### Comparing crystals that contain phosphorus by maximum atomic spin moment and formation energy

Using PBEsol in GPAW 26.7.0, we calculated the maximum atomic spin moment and formation energy of 12 crystals that contain phosphorus, and the results are collected in the table below. The figure for mean atomic mass is no product of the calculations: the formula fixes it.

| crystal | structure | max. spin moment of an atom (μB) | mean atomic mass (u) | formation energy (eV/atom) |
|---|---|---|---|---|
| MnCoP4 | P2/m | 0.45 | 39.63 | -0.627 |
| MoP | zinc blende | 0.72 | 63.46 | 0.276 |
| CeAg2P2 | P4/nmm | 0.75 | 83.56 | -0.405 |
| FeCoSb2PS | Pm | 0.78 | 70.22 | -0.379 |
| CdFe4P4S | I4/mmm | 0.88 | 49.17 | 0.132 |
| Ba4Co2P3Cl3 | C2/m | 1.26 | 72.20 | -1.164 |
| TiNb2MnP2 | Pmn2_1 | 1.66 | 58.43 | -0.980 |
| FeCo2WP2 | Pmn2_1 | 1.70 | 69.92 | -0.559 |
| HfTiNb4Mn2P4 | Pm | 1.78 | 69.31 | -0.897 |
| VPF | Cmmm | 1.93 | 33.64 | -1.155 |
| Ba2Fe4P3Br3 | Amm2 | 2.37 | 69.22 | -0.648 |
| Fe4P | Pm-3m | 3.18 | 50.87 | 0.484 |

In this table, the formation energy does not rise or fall in any consistent way with the maximum atomic spin moment. No crystal in the table has a maximum atomic spin moment above that of Fe4P, which comes to 3.18 μB, and none falls below that of MnCoP4, at 0.45 μB.